# Calculated band gap and effective electron mass across crystals of space group P4/mmm that contain oxygen

The table below collects the calculated band gap and effective electron mass of 11 crystals of space group P4/mmm that contain oxygen, obtained with r2SCAN in the unnamed code.

| crystal | band gap (eV) | electron mass (mₑ) |
|---|---|---|
| SrCaTi2O6 | 2.3 | 0.59 |
| NaCa2Ta3O10 | 2.7 | 0.43 |
| Ba2ZrHfO6 | 3.9 | 0.53 |
| SrZrAl2O6 | 2.1 | 0.65 |
| BaHfAl2O6 | 2.5 | 0.58 |
| NaLaSn2O6 | 2.5 | 0.25 |
| RbKNb2O6 | 1.9 | 0.42 |
| BaSrZr2O6 | 3.8 | 0.52 |
| CsKNb2O6 | 1.8 | 0.42 |
| BaSrHf2O6 | 4.3 | 0.49 |
| Y2ScAlO6 | 2.9 | 0.51 |

At the top of the range in effective electron mass stands SrZrAl2O6 with 0.65 mₑ, while NaLaSn2O6, with 0.25 mₑ, sits at the bottom. Across these crystals, the band gap does not follow the effective electron mass in any evident way. For the 3 crystals that contain aluminium, the effective electron mass averages 0.58 mₑ, whereas the other crystals average 0.46 mₑ.